Crystals of four elements and their calculated density, mean nearest-neighbour distance and band gap

We have now completed r2SCAN calculations in the unnamed code for 12 crystals of four elements, and the table below gives the resulting density, mean nearest-neighbour distance and band gap for each of them.

| crystal | structure | density (g/cm³) | mean nearest-neighbour distance (Å) | band gap (eV) |
|---|---|---|---|---|
| ScGeBiTe4 | I-4m2 | 6.249 | 2.9403 | 0.0 |
| ThPbI2Br4 | Cc | 5.178 | 2.9307 | 3.3 |
| TaMoSi2Ge2 | Amm2 | 8.972 | 2.6744 | 0.0 |
| Ba3ZnP2O | P4/mmm | 4.210 | 2.4906 | 0.8 |
| In2Ag2S3O | Pm | 5.690 | 2.3265 | 1.0 |
| ZrHfIn2N4 | Imma | 9.377 | 2.2787 | 0.0 |
| Ca2Zr2S3O3 | Fmm2 | 3.747 | 2.2514 | 1.8 |
| La2ZrPbO6 | R32 | 6.383 | 2.1812 | 2.1 |
| Ba2TiRuO6 | P4/mmm | 6.736 | 2.1564 | 0.0 |
| Ca2Ti2SO5 | Fmm2 | 3.418 | 1.9830 | 2.7 |
| Mg2AlGa3O8 | Cm | 4.888 | 1.9079 | 3.6 |
| NaLiCO3 | P6_3/mmc | 2.114 | 1.6602 | 3.8 |

The density ranges from 2.114 g/cm³ for NaLiCO3 up to 9.377 g/cm³ for ZrHfIn2N4. The table suggests that a higher density goes, more often than not, with a smaller band gap. This tendency does not hold everywhere. ThPbI2Br4 has a higher density than Ca2Zr2S3O3 (5.178 g/cm³ against 3.747 g/cm³), yet its band gap of 3.3 eV is larger than the 1.8 eV of Ca2Zr2S3O3. With a density of 6.383 g/cm³ against 4.210 g/cm³ for Ba3ZnP2O, La2ZrPbO6 too has the higher density of its pair, and yet its band gap, at 2.1 eV, is larger than the 0.8 eV found for Ba3ZnP2O. The 8 crystals that contain oxygen have a mean density of 4.648 g/cm³, against 7.444 g/cm³ for the remaining ones.

These results leave open whether every one of the crystals can be produced, since some of them exist only as calculated structures.